# Crystals of space group Pnma that contain sulfur: mean nearest-neighbour distance, density and band gap

Calculations with PBE in VASP 6.6.1 provided the mean nearest-neighbour distance, density and band gap for the 9 crystals of space group Pnma that contain sulfur in the following table. Band gaps calculated with PBE are usually smaller than measured ones.

```
crystal  mean nearest-neighbour distance (Å)  density (g/cm³)  band gap (eV)
Bi2S3                                 2.6666             6.42          1.384
La2S2O                                2.5800             5.08          2.173
HfPbS3                                2.5742             6.44          1.476
CaOsS3                                2.4719             5.80          0.000
PbAs2S4                               2.4212             4.87          0.797
AuAsS                                 2.3555             7.09          0.000
AgS                                   2.3470             5.30          0.968
CuAgS                                 2.3300             6.06          0.551
VS                                    2.3289             5.08          0.000
```

A close match in mean nearest-neighbour distance does not mean a close match in band gap: AuAsS and AgS have 2.3555 Å and 2.3470 Å, but 0.000 eV and 0.968 eV. In general, a larger mean nearest-neighbour distance goes with a larger band gap in this table, though not in every case. Compared with AgS, CaOsS3 has the larger mean nearest-neighbour distance (2.4719 Å against 2.3470 Å), but its band gap, 0.000 eV, is smaller than the 0.968 eV of AgS. In the data for AuAsS and CuAgS, too, the tendency does not hold. The mean nearest-neighbour distance is larger for AuAsS (2.3555 Å) than for CuAgS (2.3300 Å), yet the band gap of AuAsS is smaller, with 0.000 eV against 0.551 eV.